**Computed band gap and ionisation energy for sheets that contain phosphorus**

The table lists the band gap and ionisation energy of 6 sheets that contain phosphorus. All values come from calculations with PBE0@PBE in GPAW 26.7.0. The geometries rest on a prior relaxation with PBEsol, a different method from the one used for the values.

```
crystal     band gap (eV)  ionisation energy (eV)
SiP                   3.2                   6.415
SiGeP2                3.1                   6.488
AlBP2                 3.0                   5.981
Si3Ge2SnP6            3.0                   6.405
GeP                   3.0                   6.217
PbP                   1.6                   5.745
```

A larger band gap generally goes along with a higher ionisation energy in this table, although the trend is not strict. Compared with SiGeP2, SiP has a larger band gap (3.2 eV against 3.1 eV) and still an ionisation energy that is lower (6.415 eV against 6.488 eV).